Calculated formation energy, elastic constant C33, elastic constant C13 and elastic constant C44 for 8 crystals of space group P-4m2 are tabulated here. Method: PET-OMat-S, program: UPET.

```
crystal	formation energy (eV/atom)	C33 (GPa)	C13 (GPa)	C44 (GPa)
NiPd2IrGe2	-0.3876	295.74	130.7	27
Mn3Al2Co3	-0.1808	163.33	96.9	96
LiAgSnSb2	-0.1472	39.78	30.8	17
Zr2CuAgSi4	-0.4231	173.92	76.5	88
Ni3Pt3Sb2	-0.1503	225.89	144.1	15
Fe2PCl	0.0601	210.16	0.5	25
La2FeRuSi2	-0.6633	60.16	30.6	19
TiV3Cr8	0.0020	276.57	166.8	76
```

The formation energy spans -0.6633 eV/atom (La2FeRuSi2) to 0.0601 eV/atom (Fe2PCl). Across these entries the formation energy and the elastic constant C33 vary without a clear pattern between them.